**Formation energy and elastic constant C11 for a set of crystals that contain boron**

The following 15 crystals that contain boron were calculated with PBEsol in VASP, and the table gives their formation energy and elastic constant C11.

```json
[
  {"crystal": "AlB3N4", "structure": "P-43m", "formation energy (eV/atom)": -1.1161, "C11 (GPa)": 559.84},
  {"crystal": "GaBN2", "structure": "P-4m2", "formation energy (eV/atom)": -0.6773, "C11 (GPa)": 529.76},
  {"crystal": "AlInB2N4", "structure": "P-4m2", "formation energy (eV/atom)": -0.5958, "C11 (GPa)": 476.37},
  {"crystal": "AlBN2", "structure": "P3m1", "formation energy (eV/atom)": -1.0710, "C11 (GPa)": 435.69},
  {"crystal": "SrB6", "structure": "Pm-3m", "formation energy (eV/atom)": -0.4440, "C11 (GPa)": 426.91},
  {"crystal": "InBN2", "structure": "I-42d", "formation energy (eV/atom)": -0.4036, "C11 (GPa)": 418.84},
  {"crystal": "Y3ScB8", "structure": "P6/mmm", "formation energy (eV/atom)": -0.6749, "C11 (GPa)": 403.40},
  {"crystal": "Al2BN3", "structure": "P3m1", "formation energy (eV/atom)": -1.1621, "C11 (GPa)": 368.91},
  {"crystal": "GaB3P4", "structure": "P-43m", "formation energy (eV/atom)": -0.2205, "C11 (GPa)": 260.51},
  {"crystal": "GaB5As3P3", "structure": "P3m1", "formation energy (eV/atom)": -0.0940, "C11 (GPa)": 238.35},
  {"crystal": "GaBAs2", "structure": "R3m", "formation energy (eV/atom)": 0.0438, "C11 (GPa)": 174.00},
  {"crystal": "InBSbN", "structure": "P3m1", "formation energy (eV/atom)": 0.1146, "C11 (GPa)": 171.28},
  {"crystal": "Al2BSb2As", "structure": "I-4m2", "formation energy (eV/atom)": 0.0734, "C11 (GPa)": 129.06},
  {"crystal": "AlBSb2", "structure": "R3m", "formation energy (eV/atom)": 0.3375, "C11 (GPa)": 112.78},
  {"crystal": "In2BSb3", "structure": "I-4m2", "formation energy (eV/atom)": 0.2922, "C11 (GPa)": 77.20}
]
```

A higher formation energy mostly goes with a lower elastic constant C11 in this set. AlInB2N4 and Al2BN3 do not follow this tendency. AlInB2N4 has the higher formation energy (-0.5958 eV/atom against -1.1621 eV/atom), but its elastic constant C11 (476.37 GPa) is higher than that of Al2BN3 (368.91 GPa). In this table the elastic constant C11 is highest for AlB3N4 and lowest for In2BSb3, with values of 559.84 GPa and 77.20 GPa.

Not all of these crystals are known to be obtainable, and calculations of this kind cannot settle this. Some exist only on paper.